A table of ionisation energy, electron affinity and minimum direct gap for films with (100) faces that contain phosphorus

The table below lists the ionisation energy, electron affinity and minimum direct gap of 9 films with (100) faces that contain phosphorus, and every value in it was calculated with PBE in GPAW. The geometry of each crystal was taken from a previous relaxation, which used PBEsol as its method.

| crystal | crystal structure | film | ionisation energy (eV) | electron affinity (eV) | minimum direct gap (eV) |
|---|---|---|---|---|---|
| AlGa2P3(100) | I-4m2 | 5.8 Å | 5.51 | 5.080 | 0.68 |
| Al4GaP5(100) | I-4 | 4.3 Å | 5.77 | 5.045 | 0.72 |
| Ga3Bi2P(100) | Imm2 | 8.5 Å | 4.41 | 3.804 | 0.75 |
| Ga3As2P(100) | Imm2 | 5.9 Å | 5.05 | 4.770 | 0.82 |
| In2PN(100) | Pmn2_1 | 7.6 Å | 5.25 | 4.378 | 0.94 |
| Al2Ga2SbP2Cl3(100) | – | 10 Å, Sb at the surface | 5.05 | 3.702 | 1.43 |
| GaIn2P3(100) | I-4m2 | 4.0 Å | 5.25 | 3.634 | 1.62 |
| Ga5As3P2(100) | Imm2 | 3.9 Å | 5.23 | 3.487 | 1.74 |
| Al2Ga2P2NCl3(100) | – | 10 Å, N at the surface | 6.50 | 4.301 | 2.22 |

As a rule of thumb for this table, a larger electron affinity mostly comes with a smaller minimum direct gap, even if not every pair of crystals follows it. We should not expect the rule to hold for every pair. For In2PN(100) and Ga3Bi2P(100), the electron affinity values are 4.378 eV and 3.804 eV, so In2PN(100) has the larger one, but the minimum direct gap values are 0.94 eV and 0.75 eV, and the minimum direct gap of In2PN(100) is larger. Of all the crystals listed, Al2Ga2P2NCl3(100) has the largest minimum direct gap (2.22 eV) and AlGa2P3(100) the smallest (0.68 eV).